The table lists 7 crystals of three elements together with their mean nearest-neighbour distance and density, calculated with HSE12s in the unnamed code. The mean atomic mass given in the table is not a result of the calculations but follows directly from the chemical formula.

```
crystal	mean nearest-neighbour distance (Å)	density (g/cm³)	mean atomic mass (u)
AlInIr6 (P4/mmm)	2.6893	18.555	162
AlInPt6 (P4/mmm)	2.7324	17.855	164
AlInAu6 (P4/mmm)	2.8732	15.537	165
SrPbO3 (I4/mcm)	2.2198	7.954	69
SrRuO3 (I4/mcm)	2.0799	6.672	47
ScIn3C3 (P6_3/mmc)	2.2651	6.621	61
ScGa3C3 (P6_3/mmc)	2.0841	5.741	41
```

The mean nearest-neighbour distance and the mean atomic mass tend to rise together across the table. An exception is ScIn3C3 compared with SrPbO3. Although ScIn3C3 has the larger mean nearest-neighbour distance, 2.2651 Å against 2.2198 Å, its mean atomic mass of 61 u is lower than the 69 u of SrPbO3. The largest mean nearest-neighbour distance in the table belongs to AlInAu6, with 2.8732 Å, and the smallest to SrRuO3, with 2.0799 Å.